Table of films that contain strontium with electron affinity, minimum direct gap, surface energy and ionisation energy

We calculate electron affinity, minimum direct gap, surface energy and ionisation energy for 13 films that contain strontium with PBEsol, running Quantum ESPRESSO, and list the results below.

```
crystal           crystal structure    film  electron affinity (eV)  minimum direct gap (eV)  surface energy (J/m²)  ionisation energy (eV)
Sr2HfSnO6(100)                 I4/m   8.5 Å                    3.52                    2.540                   1.30                   6.044
SrLaGaO4(100)                  I4mm   5.8 Å                    2.06                    2.299                   1.23                   4.305
SrZrO3(001)                    Pnma   5.8 Å                    1.99                    3.415                   1.13                   5.405
Sr2TiSnO6(100)                 I4/m   5.6 Å                    2.43                    3.155                   0.96                   5.507
SrCa4S5(11-20)                 R-3m   8.1 Å                    2.23                    2.425                   0.94                   4.455
SrAs2O6(11-20)                P-31m   9.8 Å                    4.62                    2.697                   0.89                   7.318
SrAl2Si2(11-20)               P-3m1   4.2 Å                    3.42                    0.901                   0.89                   4.096
Sr2ScVO6(100)                  I4/m   5.5 Å                    3.59                    2.081                   0.85                   5.666
SrCaSi(001)                    Pnma  13.5 Å                    2.23                    0.301                   0.71                   2.529
SrCO3(001)                     Pnma   4.2 Å                    1.21                    3.808                   0.58                   5.016
SrCdSbF(100)                 P4/nmm   8.9 Å                    2.54                    0.583                   0.57                   3.082
SrAl2InSb(11-20)               P3m1   4.5 Å                    3.47                    0.728                   0.55                   4.007
SrWO4(001)                   I4_1/a  11.8 Å                    2.94                    4.286                   0.47                   7.223
```

We see a general tendency for a larger minimum direct gap to go with a higher ionisation energy. Not every pair follows the pattern. For SrCO3(001) and Sr2HfSnO6(100), the minimum direct gaps are 3.808 eV and 2.540 eV, so SrCO3(001) has the larger minimum direct gap, yet the ionisation energies are 5.016 eV and 6.044 eV, and the ionisation energy of SrCO3(001) is the lower one. Among these crystals, 8 contain oxygen. Their minimum direct gap averages 3.035 eV, while the rest average 0.988 eV.